### Computed mean nearest-neighbour distance and surface energy for a set of films that contain sulfur

For 17 films that contain sulfur, the mean nearest-neighbour distance and surface energy were calculated with PET-MAD-S 1.6+D3(BJ) using UPET, and the results are collected in the following table.

```
crystal          crystal structure    film  mean nearest-neighbour distance (Å)  surface energy (J/m²)
Cd2HgTe2S(010)                Imm2   4.5 Å                                2.629                    0.3
VBS4(100)                      I-4  12.6 Å                                1.943                    0.4
Na4ZnCdS4(001)                I222   5.4 Å                                2.569                    0.5
Zn3TeSeS(010)                   Cm   4.1 Å                                2.331                    0.5
Cd5Se2S3(010)                   Cm   4.2 Å                                2.482                    0.5
InAgS2(010)                 Pna2_1   4.1 Å                                2.410                    0.5
Zn2TeS(11-20)                  R3m   6.2 Å                                2.357                    0.5
Cd4SeS3(010)                    Cm  10.6 Å                                2.507                    0.5
Cd3Hg2SeS4(100)              I-4m2   6.3 Å                                2.505                    0.5
Zn3Cd2S5(11-20)                R3m   7.8 Å                                2.317                    0.6
ZnCdSeS(010)                Pmc2_1  14.1 Å                                2.405                    0.6
CdS(110)               zinc blende   8.4 Å                                2.475                    0.6
Zn4TeSeS2(010)                  Cm   6.1 Å                                2.335                    0.6
AlCuS2(110)                  I-42d   3.8 Å                                2.206                    0.7
ZnGaPS(11-20)                  R3m   3.8 Å                                2.269                    0.7
ZnAlPS(11-20)                  R3m  17.2 Å                                2.295                    0.9
ThS2(001)                     Pnma  12.8 Å                                2.780                    1.1
```

Of the crystals listed, ThS2(001) has the largest mean nearest-neighbour distance (2.780 Å), while the smallest mean nearest-neighbour distance belongs to VBS4(100) (1.943 Å). Here the mean nearest-neighbour distance varies without any evident dependence on the surface energy.